On the band gap, formation energy and volume per atom of crystals that contain aluminium

The following table lists 11 crystals that contain aluminium together with their band gap, formation energy and volume per atom, values that were obtained from SCAN+rVV10 calculations carried out in VASP 6.6.1. The mean atomic mass requires no calculation, since it is fixed by the chemical formula alone. The calculations do not indicate whether every crystal listed here can be made, and some of them are so far known only on paper.

```
crystal       structure  band gap (eV)  formation energy (eV/atom)  mean atomic mass (u)  volume per atom (Å³)
Al6C3N2            R-3m            0.0                     -0.7017                  20.5                  11.1
AlGaTlP3           P3m1            0.8                     -0.2852                  65.7                  22.2
Al2CO              R-3m            1.2                     -1.5196                  20.5                   9.8
AlGaBP3            P3m1            1.3                     -0.3216                  33.4                  17.3
AlSiP              P3m1            1.3                     -0.4366                  28.7                  20.3
Al3CuP2S2         P-4m2            1.4                     -0.8622                  33.8                  19.2
Al3CuAs2S2        P-4m2            1.6                     -0.7609                  44.8                  20.3
Al2CO             I-42d            2.3                     -1.4894                  20.5                  11.1
Al2InSi3C3N3       P31m            3.4                     -0.7481                  27.6                  11.0
AlGaO3           Cmc2_1            3.7                     -2.6720                  28.9                   9.7
LaAlO3             R-3c            4.4                     -3.7855                  42.8                  10.8
```

The formation energy and the volume per atom broadly move together in this set, so that crystals with a higher formation energy mostly show a larger volume per atom as well. Al6C3N2 runs against this tendency: its formation energy of -0.7017 eV/atom is higher than that of Al3CuP2S2 (-0.8622 eV/atom), yet its volume per atom, 11.1 Å³, is smaller than the 19.2 Å³ found for Al3CuP2S2.